The table below covers 8 crystals that contain hydrogen. The minimum direct gap and density in it were calculated with PBE, using the unnamed plane-wave code. The mean atomic mass isn't something we calculated. It follows directly from the formula.

| crystal | minimum direct gap (eV) | density (g/cm³) | mean atomic mass (u) |
|---|---|---|---|
| LuHS (P4/nmm) | 0.431 | 7.960 | 69 |
| Ba2H3Se6N (P-62m) | 0.597 | 4.221 | 64 |
| Ba2H3S6N (P-62m) | 0.800 | 3.012 | 40 |
| YHO (Fddd) | 2.592 | 4.120 | 35 |
| Ba2H3NO6 (P-62m) | 2.914 | 3.912 | 32 |
| K2HN (R3m) | 0.850 | 1.794 | 23 |
| FeHO2 (Pnma) | 0.475 | 4.181 | 22 |
| NaHClF (R3m) | 4.772 | 1.707 | 20 |

Now compare minimum direct gap with density: crystals with a larger minimum direct gap mostly have a lower density. Not every crystal fits, though. YHO has a minimum direct gap of 2.592 eV against 0.800 eV for Ba2H3S6N, but its density, at 4.120 g/cm³, is higher than the 3.012 g/cm³ of Ba2H3S6N. For minimum direct gap, the two ends are NaHClF at 4.772 eV and LuHS at 0.431 eV.

PBE usually gives volumes slightly larger than measured, and so densities slightly too low.